**Calculated electron affinity and minimum direct gap of films with (110) faces**

The following table covers 9 films with (110) faces. Their electron affinity and minimum direct gap are not measured values but results of r2SCAN+rVV10 calculations that I carried out with VASP 6.6.1. The crystal structures were relaxed beforehand with a different method, PBE.

```
crystal	crystal structure	film	electron affinity (eV)	minimum direct gap (eV)
NbN(110)	I4_1md	7.2 Å	2.664	0.243
GeSn(110)	zinc blende	11.0 Å, H-capped	4.004	0.617
Sn2H(110)	–	9 Å, H-capped, H at the surface	4.096	0.618
Y2Sc2InN5(110)	I4/mmm	9.5 Å	2.910	0.721
BP(110)	–	11 Å, P at the surface	5.289	1.399
B7As2P5(110)	–	11 Å, As at the surface	4.909	1.711
In2Se3(110)	Imm2	7.7 Å	4.487	1.847
C(110)	diamond	8.8 Å, H-capped	0.709	2.480
HfO2(110)	I4_1/amd	7.1 Å	2.400	3.844
```

The electron affinity is largest for BP(110) and smallest for C(110), with values of 5.289 eV and 0.709 eV. In this table, the electron affinity and the minimum direct gap show no clear relation to each other.